### Formation energy, minimum optical phonon frequency and maximum zone-centre phonon frequency without LO shift across crystals that contain tantalum

Below are calculated formation energy, minimum optical phonon frequency and maximum zone-centre phonon frequency without LO shift for 9 crystals that contain tantalum. Method: PET-OMAD-S, program: UPET 0.3.1. Mean atomic mass is listed for reference. It follows from the formula.

<table>
<tr><th>crystal</th><th>structure</th><th>formation energy (eV/atom)</th><th>mean atomic mass (u)</th><th>min. optical phonon at Γ (cm⁻¹)</th><th>max. phonon at Γ, no LO shift (cm⁻¹)</th></tr>
<tr><td>TaW</td><td>Cmmm</td><td>−0.0475</td><td>182.39</td><td>125.0</td><td>192.7</td></tr>
<tr><td>TaAs</td><td>I4_1md</td><td>−0.5991</td><td>127.94</td><td>121.1</td><td>263.7</td></tr>
<tr><td>Ta2WMoN4</td><td>P3m1</td><td>−0.9035</td><td>87.21</td><td>100.8</td><td>646.1</td></tr>
<tr><td>Ta6AlSb</td><td>Pm-3</td><td>−0.1519</td><td>154.31</td><td>93.4</td><td>274.1</td></tr>
<tr><td>TaNbAsP</td><td>Cm</td><td>−0.8690</td><td>94.94</td><td>91.9</td><td>394.9</td></tr>
<tr><td>TiTaGe2</td><td>Pmm2</td><td>−0.3699</td><td>93.52</td><td>87.6</td><td>320.2</td></tr>
<tr><td>TaGeSnC</td><td>P3m1</td><td>0.6411</td><td>96.08</td><td>55.0</td><td>673.5</td></tr>
<tr><td>ZrTaSi2</td><td>Amm2</td><td>−0.4552</td><td>82.09</td><td>49.0</td><td>377.0</td></tr>
<tr><td>SrTaP2Cl</td><td>Ima2</td><td>−0.9572</td><td>73.19</td><td>−32.4</td><td>537.3</td></tr>
</table>

TaGeSnC has the highest formation energy in the table at 0.6411 eV/atom, and SrTaP2Cl the lowest at −0.9572 eV/atom. On the whole, formation energy goes up with mean atomic mass: where the mean atomic mass is higher, the formation energy tends to be higher too. TaAs and TiTaGe2 go against this. TaAs has the higher mean atomic mass of the two (127.94 u against 93.52 u), yet its formation energy is lower: −0.5991 eV/atom against −0.3699 eV/atom. Ta6AlSb and TaGeSnC are another exception: Ta6AlSb has the higher mean atomic mass (154.31 u against 96.08 u), yet its formation energy is lower (−0.1519 eV/atom against 0.6411 eV/atom). Look at TaNbAsP and TaGeSnC: mean atomic mass of 94.94 u and 96.08 u, nearly equal, formation energy of −0.8690 eV/atom and 0.6411 eV/atom, clearly not. In the phonon table, a negative frequency is how an imaginary one is written. Where one shows up, the structure is unstable in this form.